The table covers 7 crystals of space group P-3m1 that contain oxygen. Its columns give the mean nearest-neighbour distance and minimum direct gap, as calculated with PBE in VASP 6.6.1. The mean atomic mass was not computed in the calculations. It is derived from the formula.

```
crystal      mean nearest-neighbour distance (Å)  mean atomic mass (u)  minimum direct gap (eV)
Ca2Li2Mg2O5                                 2.17                  20.2                     4.35
Sr2Li2Mg2O5                                 2.23                  28.9                     3.63
Ba2Li2Mg2O5                                 2.28                  37.9                     1.99
Zr2HfO6                                     2.20                  50.8                     3.69
Ce2ZrO6                                     2.27                  51.9                     1.74
Sb2O3                                       2.28                  58.3                     0.81
Hf2GeO6                                     2.13                  58.4                     2.24
```

Most crystals with a larger minimum direct gap show a smaller mean nearest-neighbour distance. Zr2HfO6 goes against this tendency when set beside Hf2GeO6. Its minimum direct gap is larger (3.69 eV against 2.24 eV). Its mean nearest-neighbour distance is larger (2.20 Å against 2.13 Å). Of the crystals in the table, Ca2Li2Mg2O5 has the largest minimum direct gap, at 4.35 eV. Sb2O3 has the smallest, at 0.81 eV.